The table lists the shear modulus, mean nearest-neighbour distance and density of 11 crystals of two elements, calculated with LDA in GPAW 26.7.0. With LDA, expect slightly smaller volumes than measured and correspondingly slightly higher densities.

| crystal | shear modulus (GPa) | mean nearest-neighbour distance (Å) | density (g/cm³) |
|---|---|---|---|
| CaB6 (Pm-3m) | 88 | 1.84 | 2.5 |
| WB2 (P6/mmm) | 171 | 1.95 | 13.4 |
| CdAu3 (Cu3Au type) | 25 | 2.89 | 17.0 |
| GeSe (R3m) | 39 | 2.65 | 5.9 |
| SiSe2 (CdI2 type) | 29 | 2.45 | 5.0 |
| Pd3Sn (Cu3Au type) | 70 | 2.79 | 11.9 |
| Li5Mg3 (Cmmm) | 12 | 2.89 | 1.2 |
| SnO2 (rutile) | 94 | 2.04 | 7.1 |
| Hg2Ir (P4/mmm) | 57 | 2.72 | 16.1 |
| HfNi2 (cubic Laves) | 96 | 2.53 | 12.7 |
| AlIr (CsCl type) | 100 | 2.57 | 13.9 |

Li5Mg3 sits at the bottom in shear modulus with 12 GPa. WB2 sits at the top with 171 GPa. Where the shear modulus is higher, the mean nearest-neighbour distance is usually smaller. Pd3Sn runs against this: its shear modulus is higher than that of SiSe2 (70 GPa against 29 GPa), yet its mean nearest-neighbour distance is larger (2.79 Å against 2.45 Å). The same holds for AlIr against CaB6: shear modulus 100 GPa against 88 GPa, hence higher for AlIr, while the mean nearest-neighbour distance of AlIr (2.57 Å) is larger than the 1.84 Å of CaB6.